Each row of the table is one of 12 crystals that contain aluminium. The volume per atom, Young's modulus and transverse speed of sound are given for each. The calculations used PET-OMAD-S and were run in UPET.

<table>
<tr><th>crystal</th><th>structure</th><th>volume per atom (Å³)</th><th>Young's modulus (GPa)</th><th>transverse speed of sound (km/s)</th></tr>
<tr><td>AlGaB2N4</td><td>R3m</td><td>8.4</td><td>342</td><td>5.6</td></tr>
<tr><td>Li4Al3GaC4</td><td>P-43m</td><td>9.9</td><td>284</td><td>6.3</td></tr>
<tr><td>ScAlGa4N6</td><td>P3m1</td><td>11.7</td><td>206</td><td>3.9</td></tr>
<tr><td>AlB4Sb2As3</td><td>Imm2</td><td>16.9</td><td>173</td><td>3.7</td></tr>
<tr><td>BaSr2Al3Ge3H3</td><td>R3</td><td>19.4</td><td>87</td><td>2.9</td></tr>
<tr><td>AlGa2InP4</td><td>I-42m</td><td>21.4</td><td>98</td><td>3.1</td></tr>
<tr><td>HgAl2Se4</td><td>spinel</td><td>22.7</td><td>79</td><td>2.3</td></tr>
<tr><td>AlGaBSb3</td><td>Imm2</td><td>24.8</td><td>83</td><td>2.5</td></tr>
<tr><td>AlIn2SbP2</td><td>I-4m2</td><td>26.2</td><td>58</td><td>2.2</td></tr>
<tr><td>AlGaIn4As6</td><td>Cm</td><td>26.3</td><td>72</td><td>2.3</td></tr>
<tr><td>Al2In4SbAs5</td><td>Cm</td><td>27.3</td><td>68</td><td>2.3</td></tr>
<tr><td>AlGa2In2Sb5</td><td>C222_1</td><td>31.0</td><td>59</td><td>2.1</td></tr>
</table>

Which crystal has the highest Young's modulus? It is AlGaB2N4, at 342 GPa. The lowest belongs to AlIn2SbP2, at 58 GPa. The Young's modulus and the transverse speed of sound tend to rise together in this table. A crystal with a higher Young's modulus will most often have a higher transverse speed of sound. A few may break the pattern. Here is a case that breaks the rule. AlGaB2N4 has a Young's modulus of 342 GPa, Li4Al3GaC4 one of 284 GPa. So the Young's modulus is higher for AlGaB2N4. Its transverse speed of sound is 5.6 km/s, though, and that is lower than 6.3 km/s for Li4Al3GaC4. Compare two groups. Group one: the 5 crystals that contain indium, with a mean Young's modulus of 71 GPa. Group two: the rest, with 179 GPa.